For 11 crystals of space group Cmmm that contain sulfur, the formation energy, mean nearest-neighbour distance and density were calculated with PBEsol. The calculations were run in VASP 6.6.1, and the results are collected in the table below. The mean atomic mass is not a calculated result. It follows directly from the chemical formula.

\begin{tabular}{lrrrr}
\hline
crystal & formation energy (eV/atom) & mean nearest-neighbour distance (Å) & density (g/cm³) & mean atomic mass (u) \\
\hline
NbSO & -1.744 & 2.17 & 5.150 & 47.0 \\
W2MoS3O6 & -1.203 & 2.01 & 4.992 & 54.7 \\
TiNbS4 & -1.099 & 2.38 & 3.848 & 44.8 \\
ZrTi3S8 & -1.278 & 2.37 & 3.418 & 40.9 \\
Hg3SnS4 & -0.194 & 2.74 & 8.429 & 106.1 \\
NaLiTa2S6 & -0.931 & 2.49 & 4.936 & 58.4 \\
Sr3HfSn2S9 & -1.145 & 2.61 & 4.393 & 64.5 \\
NbMoS4 & -0.750 & 2.38 & 4.666 & 52.8 \\
Sn3PbS8 & -0.151 & 2.53 & 4.733 & 68.3 \\
MoS2O9 & -0.809 & 1.68 & 3.697 & 25.3 \\
SnPb7Se4S4 & -0.519 & 2.97 & 7.788 & 125.8 \\
\hline
\end{tabular}

The mean nearest-neighbour distance ranges from 1.68 Å for MoS2O9 to 2.97 Å for SnPb7Se4S4. A larger mean nearest-neighbour distance usually goes together with a higher mean atomic mass in this table. The tendency does not hold for TiNbS4 and W2MoS3O6: TiNbS4 has the larger mean nearest-neighbour distance, 2.38 Å against 2.01 Å, but a lower mean atomic mass, 44.8 u against 54.7 u.

The calculations leave open whether all of these crystals can be made. Some exist only on paper.